### Crystals of two elements compared by density and volume per atom

For 9 crystals of two elements we computed the density and volume per atom at the PBE level in the unnamed code. The results are given in the following table. The mean atomic mass needs no calculation of this kind, since the formula fixes it.

```
crystal     structure  density (g/cm³)  volume per atom (Å³)  mean atomic mass (u)
Be5H           I4/mmm              1.3                  9.74                     8
Ga2H            Pn-3m              5.2                 15.08                    47
BeSn2           P-3m1              6.3                 21.52                    82
Zn4W           P4/mmm              5.6                 26.45                    89
Ba2Ir     cubic Laves              8.2                 31.62                   156
BiTe             P4mm              8.5                 32.79                   168
Bi2Te5         P4/mmm              6.6                 37.78                   151
Ca2I     antifluorite              2.8                 40.33                    69
CsGe3       ReO3 type              2.6                 56.46                    88
```

Broadly speaking, the crystals whose mean atomic mass is higher are also the ones whose density is higher. One exception is CsGe3 compared with Ga2H: CsGe3 has the higher mean atomic mass of the two (88 u against 47 u), yet its density is lower (2.6 g/cm³ against 5.2 g/cm³).

The lower density of CsGe3 comes from the space its atoms take up. Its volume per atom is 56.46 Å³, against 15.08 Å³ for Ga2H, which more than offsets the heavier atoms. The density is highest for BiTe (8.5 g/cm³) and lowest for Be5H (1.3 g/cm³). The mean atomic mass barely differs between Zn4W (89 u) and CsGe3 (88 u), yet the density is 5.6 g/cm³ for the first and 2.6 g/cm³ for the second.

As is usual for PBE, volumes run slightly large and densities slightly small compared with measurements.